Films with (11-20) faces: computed electron affinity and minimum direct gap

The electron affinity and minimum direct gap given below were computed for 18 films with (11-20) faces at the PBEsol level, with VASP used for all runs.

| crystal | crystal structure | film | electron affinity (eV) | minimum direct gap (eV) |
|---|---|---|---|---|
| Ga5SbAs4(11-20) | R3m | 4.1 Å | 3.782 | 1.573 |
| Ge3TeSeS(11-20) | P3m1 | 4.0 Å | 3.931 | 0.953 |
| KNaF2(11-20) | R-3m | 7.0 Å | 1.016 | 4.893 |
| In2SbAs(11-20) | R3m | 11.1 Å | 4.244 | 0.440 |
| ZnBeS2(11-20) | R3m | 9.0 Å | 3.590 | 3.031 |
| YAlN2(11-20) | R-3m | 8.0 Å | 2.361 | 0.960 |
| Cd2AsBr(11-20) | P3m1 | 8.9 Å | 4.354 | 0.822 |
| CdS(11-20) | wurtzite | 10.3 Å | 4.331 | 1.731 |
| GaAlN2(11-20) | P3m1 | 9.4 Å | 3.555 | 2.312 |
| MgCd2Te2Se(11-20) | P3m1 | 4.5 Å | 3.376 | 2.287 |
| Al2Ga2InP5(11-20) | R3m | 7.8 Å | 4.268 | 1.538 |
| Hg5Te3Se2(11-20) | R3m | 9.0 Å | 4.462 | 0.582 |
| Ga5AsP4(11-20) | R3m | 7.8 Å | 4.206 | 1.561 |
| GaInSb2(11-20) | R3m | 8.9 Å | 3.982 | 0.870 |
| HgZnTe2(11-20) | P3m1 | 4.4 Å | 3.368 | 2.098 |
| HgSnN2(11-20) | R3m | 3.6 Å | 4.587 | 1.221 |
| Al2O3(11-20) | R-3 | 7.2 Å | 3.724 | 3.568 |
| Al5As2P3(11-20) | R3m | 3.9 Å | 3.833 | 2.161 |

Electron affinity and minimum direct gap run roughly against each other: the crystals with a larger electron affinity mostly have a smaller minimum direct gap. An exception is found for Al5As2P3(11-20) and YAlN2(11-20): Al5As2P3(11-20) has the larger electron affinity of the two (3.833 eV against 2.361 eV), yet its minimum direct gap is larger (2.161 eV against 0.960 eV). This is also observed for CdS(11-20) and Ge3TeSeS(11-20). Here, CdS(11-20) is found to have the larger electron affinity of the two (4.331 eV, against 3.931 eV for Ge3TeSeS(11-20)), but a minimum direct gap of 1.731 eV, which is larger than the 0.953 eV of Ge3TeSeS(11-20). The largest electron affinity in the table is found for HgSnN2(11-20) (4.587 eV), and the smallest electron affinity for KNaF2(11-20) (1.016 eV).